On the density of states near the Fermi level and work function of films with (001) faces

We calculated the density of states near the Fermi level and work function of 9 films with (001) faces with PBEsol in VASP. The table reports the results. Before these calculations, the structures were relaxed with PBE.

\begin{tabular}{lrrrr}
\hline
crystal & crystal structure & film & DOS within 0.2 eV of the Fermi level (states/eV per atom) & work function (eV) \\
\hline
ScP(001) & rock salt & 10.6 Å & 0.1 & 4.42 \\
ScSb(001) & rock salt & 14.7 Å & 0.2 & 4.38 \\
ZrTa2C3(001) & – & 13 Å, Zr at the surface & 0.3 & 3.30 \\
WSiGe(001) & C2/m & 18.3 Å & 0.4 & 4.89 \\
NiSi(001) & P2\_13 & 6.8 Å & 0.4 & 4.68 \\
NbC(001) & rock salt & 9.0 Å & 0.4 & 3.70 \\
RuO2(001) & rutile & 7.8 Å & 0.5 & 4.50 \\
Al4Ni3(001) & C2/m & 9.1 Å & 0.6 & 4.52 \\
NbW(001) & P2\_1/m & 21.2 Å & 0.8 & 3.78 \\
\hline
\end{tabular}

The work function is largest for WSiGe(001) (4.89 eV). It is smallest for ZrTa2C3(001) (3.30 eV). In these data, the work function and the density of states near the Fermi level appear unrelated.